Collected below are 10 crystals of space group Pmm2 and their lattice parameter b and Poisson's ratio, each value the result of an MEAM calculation in LAMMPS.

```json
[
  {"crystal": "MnCo2Ni", "b (Å)": 3.5649, "Poisson's ratio": 0.3273},
  {"crystal": "FeCo2Ni", "b (Å)": 3.5821, "Poisson's ratio": 0.3261},
  {"crystal": "CoCu", "b (Å)": 3.6418, "Poisson's ratio": 0.3246},
  {"crystal": "Mn2FeCo3Ni6", "b (Å)": 3.5656, "Poisson's ratio": 0.3187},
  {"crystal": "MnFeNi6", "b (Å)": 5.0138, "Poisson's ratio": 0.3166},
  {"crystal": "MnFeCoNi5", "b (Å)": 3.5536, "Poisson's ratio": 0.3095},
  {"crystal": "Co7Ni", "b (Å)": 4.9945, "Poisson's ratio": 0.3087},
  {"crystal": "MnCoNi6", "b (Å)": 4.9996, "Poisson's ratio": 0.3069},
  {"crystal": "FeCoNi6", "b (Å)": 5.0015, "Poisson's ratio": 0.3017},
  {"crystal": "MnFe2CoNi8", "b (Å)": 3.5548, "Poisson's ratio": 0.2995}
]
```

Set side by side, the Poisson's ratios and lattice parameters b in the table do not follow each other in any obvious way. Although MnFeCoNi5 and Co7Ni share nearly the same Poisson's ratio (0.3095 and 0.3087), they differ clearly in lattice parameter b, with 3.5536 Å and 4.9945 Å. Looking at Poisson's ratio alone, MnCo2Ni leads with 0.3273, and MnFe2CoNi8 trails with 0.2995.